### A table of elastic constant C44 and volume per atom for crystals that contain aluminium

We look at 7 crystals that contain aluminium in this table. The columns hold the elastic constant C44 and volume per atom. Every value was calculated with SevenNet using SevenNet-0.

| crystal | structure | C44 (GPa) | volume per atom (Å³) |
|---|---|---|---|
| Sc2AlRuO6 | R3 | 71.7 | 10.8 |
| Al4CoAgRu2 | R-3m | 48.9 | 13.7 |
| AlAgSeO | R3m | 4.7 | 19.1 |
| Al3CoNiPt | P4mm | 40.9 | 12.8 |
| Al2GaBN4 | P3m1 | 75.8 | 9.8 |
| YAl3 | Cu3Au type | 41.3 | 19.4 |
| YAl2GaO6 | R3 | 75.9 | 10.4 |

Which crystal has the highest elastic constant C44? It is YAl2GaO6, at 75.9 GPa. The lowest belongs to AlAgSeO, at 4.7 GPa. A rough rule holds in this set. A higher elastic constant C44 tends to come with a smaller volume per atom. Treat it as a tendency only. The trend does not hold for every pair. Compare Al4CoAgRu2 with Al3CoNiPt. The elastic constant C44 of Al4CoAgRu2 is 48.9 GPa, that of Al3CoNiPt is 40.9 GPa. But the volume per atom of Al4CoAgRu2 is larger, at 13.7 Å³ against 12.8 Å³. A similar elastic constant C44 does not mean a similar volume per atom. Al3CoNiPt and YAl3 show this. The elastic constant C44 is 40.9 GPa against 41.3 GPa, but the volume per atom is 12.8 Å³ against 19.4 Å³. Some of these crystals exist only on paper. Calculations like these do not settle whether they can be made.